### A comparison of band gap, mean nearest-neighbour distance and formation energy in crystals of space group P-3m1

The table below lists the band gap, mean nearest-neighbour distance and formation energy of 11 crystals of space group P-3m1. All values were calculated with RPBE in VASP.

```
crystal   band gap (eV)  mean nearest-neighbour distance (Å)  formation energy (eV/atom)
HfSiO4              4.0                                 1.76                      -2.829
ZrSiO4              4.0                                 1.76                      -2.779
TiSiO4              3.2                                 1.71                      -2.747
SnSiO4              1.7                                 1.75                      -1.748
SiCO4               1.4                                 1.47                      -1.272
BaMg2P2             1.2                                 2.79                      -0.923
BaMg2Sb2            0.9                                 3.07                      -0.769
Nb4Al2CN            0.0                                 2.37                      -0.569
Nb4Si2CN            0.0                                 2.34                      -0.569
Nb4Ru2CN            0.0                                 2.34                      -0.365
Al2Ni               0.0                                 2.50                      -0.309
```

A mean band gap of 2.9 eV is found for the 5 crystals that contain oxygen, while the other crystals have a mean of 0.3 eV. As a rough trend, the band gap is smaller for crystals whose formation energy is higher.